### A table of Young's modulus and lattice parameter b for crystals of space group Pmn2_1 that contain bismuth

This table collects calculated Young's modulus and lattice parameter b for 6 crystals of space group Pmn2_1 that contain bismuth, obtained with MACE-MPA-0 in MACE 0.3.16.

<table>
<tr><th>crystal</th><th>Young's modulus (GPa)</th><th>b (Å)</th></tr>
<tr><td>MnGaFeBi</td><td>63.52</td><td>6.174</td></tr>
<tr><td>Ga6BiSbAs4</td><td>63.80</td><td>8.334</td></tr>
<tr><td>GaNi2Bi</td><td>73.23</td><td>6.168</td></tr>
<tr><td>ZnBi2O6</td><td>106.56</td><td>5.839</td></tr>
<tr><td>CdBi2O6</td><td>116.56</td><td>5.867</td></tr>
<tr><td>MgBi2O6</td><td>126.26</td><td>5.795</td></tr>
</table>

Crystals with a larger lattice parameter b mostly have a lower Young's modulus. Ga6BiSbAs4 goes against this tendency: its lattice parameter b is larger than that of MnGaFeBi (8.334 Å against 6.174 Å), yet its Young's modulus is higher (63.80 GPa against 63.52 GPa). For the 3 crystals that contain oxygen, the mean lattice parameter b comes to 5.834 Å. The remaining crystals have a mean of 6.892 Å. The largest lattice parameter b belongs to Ga6BiSbAs4, at 8.334 Å, while MgBi2O6 has the smallest, at 5.795 Å.